**Crystals that contain palladium: calculated net spin moments per atom**

We used SIESTA 5.4.2 with WC to calculate the net spin moments per atom of 12 crystals that contain palladium, and the table summarizes what came out. We took structures that had already been relaxed with PBEsol. Unlike the other columns, the mean atomic mass comes straight from the chemical formula and was not calculated.

```
crystal            mean atomic mass (u)  net moment per atom (μB)
MnFeNi3Pd3 (Pmmm)                  75.8                      1.21
Co7Pd2Sn3 (P3m1)                   81.8                      0.77
CoCuPd (P-3m1)                     76.3                      0.64
FeNi2Pd (P4/mmm)                   69.9                      1.16
MnPdSb (I-4m2)                     94.4                      0.00
CoNiPd2 (R3m)                      82.6                      0.81
FePdPt2 (P4/mmm)                  138.1                      1.10
CoPd (R-3m)                        82.7                      1.07
Co6Pd (P-3m1)                      65.7                      1.43
Co5PdSi5Ge (Pmm2)                  51.2                      0.17
Mn3Ni7PdPt (Pmmm)                  73.1                      1.20
Fe2CoPdB2 (Cm)                     49.8                      0.94
```

Of all the crystals listed, Co6Pd has the largest net spin moment per atom (1.43 μB) and MnPdSb the smallest (0.00 μB). Across this set, knowing the mean atomic mass of a crystal says little about its net spin moment per atom.